Results for point defects in crystals that contain sodium: distance to the site's neighbours and change in volume per atom

Below are 11 point defects in crystals that contain sodium with their distance to the site's neighbours and change in volume per atom, each calculated with PBE using VASP.

| crystal | crystal structure | defect | mean distance to neighbours (Å) | change in volume (%) |
|---|---|---|---|---|
| NaAu2 | cubic Laves | Cd-doped, cell of 24 atoms | 3.31 | −0.6 |
| Na3ICl2 | P-3m1 | Te-doped, +2.4% biaxial strain in the (0001) plane, cell of 24 atoms | 3.21 | 1.1 |
| NaLiSc2Te4 | P4/mmm | 6.25% Br | 3.03 | −0.3 |
| KNaSe | half-Heusler | 12.5% Sr | 3.03 | 1.4 |
| KNaLi2Se2 | P4mm | Sb-doped, cell of 24 atoms | 2.85 | 4.2 |
| Na4ZnFe3As4 | Pmm2 | 12.5% Pb | 2.76 | 3.9 |
| RbNaH2 | P4/mmm | K-doped, cell of 32 atoms | 2.71 | −1.7 |
| NaYS2 | R-3m | Mg-doped, cell of 28 atoms | 2.69 | −1.5 |
| Na6MnCl8 | Fm-3m | 16.7% Mg | 2.61 | −2.4 |
| NaGaSi2O6 | C2/c | 25% Sb | 2.04 | 12.8 |
| NaLiSi2Ge2N6 | Cm | 16.7% C | 1.88 | 2.6 |

Knowing the change in volume per atom of a crystal here says little about its distance to the site's neighbours. Cd-doped NaAu2 shows the largest distance to the site's neighbours in the table, at 3.31 Å, while NaLiSi2Ge2N6 with 16.7% C shows the smallest distance to the site's neighbours, at 1.88 Å.